Carbon interstitials: maximum shift of a host atom and defect formation energy

We calculated the maximum shift of a host atom and defect formation energy of 10 carbon interstitials. The method was PET-MAD-S 1.6, and the program was UPET 0.3.1.

```
crystal    crystal structure                                                                   defect  max. shift of a host atom (Å)  defect formation energy (eV)
ThLuAl6                P-6m2                                         C interstitial, cell of 25 atoms                          0.023                          0.41
W2C                     Pbcn                                         C interstitial, cell of 25 atoms                          0.183                          1.47
CaIn                  I4/mmm                                         C interstitial, cell of 33 atoms                          0.109                          1.57
ZrAl2               P6_3/mmc                                         C interstitial, cell of 37 atoms                          0.311                          1.79
TiC                     R-3m  C interstitial, +3% biaxial strain in the (111) plane, cell of 33 atoms                          0.448                          2.31
Sn                    I4/mmm                                         C interstitial, cell of 33 atoms                          0.774                          2.37
AgPb               CsCl type                                         C interstitial, cell of 33 atoms                          0.597                          2.73
NiSi                   P2_13                                         C interstitial, cell of 33 atoms                          0.657                          2.94
WMo3N4                 P-3m1                                         C interstitial, cell of 33 atoms                          0.579                          3.25
Zr2TaNbN4              P-6m2                                         C interstitial, cell of 33 atoms                          0.703                          5.37
```

The C interstitial in Zr2TaNbN4 has the highest defect formation energy in the table, 5.37 eV. The C interstitial in ThLuAl6 has the lowest, 0.41 eV. The defect formation energy and the maximum shift of a host atom tend to rise together. A higher defect formation energy usually comes with a larger maximum shift of a host atom. Compare the C interstitial in WMo3N4 and the C interstitial in Sn: defect formation energy 3.25 eV and 2.37 eV, maximum shift of a host atom 0.579 Å and 0.774 Å. Here the crystal with the higher defect formation energy has the smaller maximum shift of a host atom, against the trend.

Each defect is neutral, and its energy is for exchange of atoms with the pure elements.